## Calculated formation energy, Debye temperature and longitudinal speed of sound for crystals that contain vanadium

The table below lists the formation energy, Debye temperature and longitudinal speed of sound of 10 crystals that contain vanadium, all calculated with MACE-MPA-0 in MACE.

| crystal | formation energy (eV/atom) | elastic Debye temperature (K) | longitudinal speed of sound (km/s) |
|---|---|---|---|
| HfVCN (R3m) | -1.05 | 549.48 | 6.479 |
| TaV6N7 (R-3) | -1.03 | 479.92 | 6.356 |
| VSiGe (P4mm) | -0.26 | 547.95 | 6.689 |
| VPt2Si3 (Pmc2_1) | -0.58 | 376.69 | 5.228 |
| VWCN (Pmm2) | -0.39 | 529.84 | 6.535 |
| VMoSiC (P3m1) | -0.21 | 491.61 | 6.501 |
| VFeAs2 (Pmn2_1) | -0.32 | 429.63 | 5.427 |
| Ta2VC3 (P-3m1) | -0.55 | 619.03 | 7.085 |
| VGaC2 (R3m) | 0.29 | 505.32 | 6.981 |
| NbV4N5 (R-3m) | -1.02 | 612.92 | 7.728 |

The highest longitudinal speed of sound belongs to NbV4N5 (7.728 km/s), the lowest to VPt2Si3 (5.228 km/s). As a rule, though with exceptions, the Debye temperature is higher where the longitudinal speed of sound is higher. This does not hold for VGaC2 and HfVCN, though: the longitudinal speed of sound of VGaC2 is higher (6.981 km/s compared with 6.479 km/s), yet its Debye temperature is lower than that of HfVCN (505.32 K compared with 549.48 K).